The 10 films with (110) faces in the table below are compared by their mean nearest-neighbour distance and work function. Every entry is a calculated value, obtained with PBE as implemented in GPAW 26.7.0.

| crystal | crystal structure | film | mean nearest-neighbour distance (Å) | work function (eV) |
|---|---|---|---|---|
| Ti2Pd(110) | I4/mmm | 6.6 Å | 2.682 | 4.02 |
| W(110) | bcc | 9.0 Å | 2.693 | 4.85 |
| LiAl(110) | Fd-3m | 4.5 Å | 2.697 | 3.65 |
| MgIn(110) | P4/mmm | 13.9 Å | 3.172 | 3.90 |
| LiAg2Ge(110) | Heusler | 4.5 Å | 2.690 | 3.86 |
| NaScPd2(110) | P4/mmm | 9.1 Å | 2.792 | 3.29 |
| NaBi(110) | P4/mmm | 9.7 Å | 3.279 | 3.10 |
| MnGa(110) | P4/mmm | 15.3 Å | 2.632 | 4.55 |
| YMg(110) | CsCl type | 16.1 Å | 3.258 | 3.57 |
| Ti2V3Fe5(110) | – | 10 Å, Ti at the surface | 2.406 | 4.23 |

Broadly speaking, work function and mean nearest-neighbour distance move in opposite directions in this table. The tendency does not hold everywhere. For W(110), the work function is 4.85 eV, above the 4.02 eV of Ti2Pd(110), but the mean nearest-neighbour distance of W(110), 2.693 Å, is larger than that of Ti2Pd(110), 2.682 Å. One more counterexample is found in MgIn(110) and LiAl(110). Even though MgIn(110) has the larger work function of the two (3.90 eV versus 3.65 eV), the mean nearest-neighbour distance of MgIn(110) is larger, at 3.172 Å compared with 2.697 Å. The spread in mean nearest-neighbour distance is bounded by Ti2V3Fe5(110), at 2.406 Å, and NaBi(110), at 3.279 Å.